**The density and volume per atom of crystals of two elements**

For 7 crystals of two elements, the density and volume per atom come from calculations with PBE+D3(BJ) in the unnamed plane-wave code. The table collects them. The mean atomic mass column is not computed. It is fixed by the chemical formula.

```
crystal	mean atomic mass (u)	density (g/cm³)	volume per atom (Å³)
H4C (I-43m)	3.21	0.5	9.9
H2Se (P4mm)	27.00	2.9	15.7
MnO (rock salt)	35.47	5.3	11.0
CdTe (rock salt)	120.00	7.3	27.3
Nb3Sn (Pm-3n)	99.36	9.1	18.1
InBi (P4/nmm)	161.90	9.1	29.4
PtAs2 (Pa-3)	114.97	10.7	17.9
```

- The volume per atom is largest for InBi (29.4 Å³) and smallest for H4C (9.9 Å³).
- As a tendency, the volume per atom is larger in crystals whose mean atomic mass is higher.
- Compare MnO with H2Se. The mean atomic mass is 35.47 u for MnO and 27.00 u for H2Se. The volume per atom is 11.0 Å³ for MnO and 15.7 Å³ for H2Se, so it is smaller for the crystal with the higher mean atomic mass.